Listed below are the calculated mean nearest-neighbour distance, formation energy and density of 11 crystals that contain antimony. The calculations were done with r2SCAN in GPAW. The mean atomic mass in the table is not a result of the calculations. It follows directly from the chemical formula.

```
crystal             mean nearest-neighbour distance (Å)  mean atomic mass (u)  formation energy (eV/atom)  density (g/cm³)
Ag3SbO4 (P-43n)                                    2.07                  63.7                      -0.650            6.841
AlBSbP (P3m1)                                      2.16                  47.6                      -0.162            4.061
Al3GaSb3As (Amm2)                                  2.57                  73.9                      -0.308            4.434
GaInSbAs (Pmm2)                                    2.59                  95.3                      -0.290            5.536
Li2BiSbS4 (Pmma)                                   2.67                  59.1                      -0.763            4.713
Al2Ga3InSb6 (P3m1)                                 2.67                  92.4                      -0.244            5.130
RuSb4 (P2_1/c)                                     2.68                 117.6                      -0.039            7.711
Na4Mg4SbP3 (Cm)                                    2.68                  33.7                      -0.553            2.101
GaIn2Sb3 (Cc)                                      2.71                 110.8                      -0.232            5.630
GaInSb2 (R-3m)                                     2.91                 107.0                       0.007            6.908
CsLi2Sb (Heusler)                                  3.33                  67.1                      -0.444            3.918
```

Of all entries, GaInSb2 shows the highest formation energy, at 0.007 eV/atom, while Li2BiSbS4 shows the lowest formation energy, at -0.763 eV/atom. In most cases, a higher mean atomic mass goes together with a higher formation energy. The trend does not hold for Al3GaSb3As and AlBSbP. Although Al3GaSb3As has the higher mean atomic mass of the two (73.9 u against 47.6 u), its formation energy is lower than that of AlBSbP (-0.308 eV/atom against -0.162 eV/atom).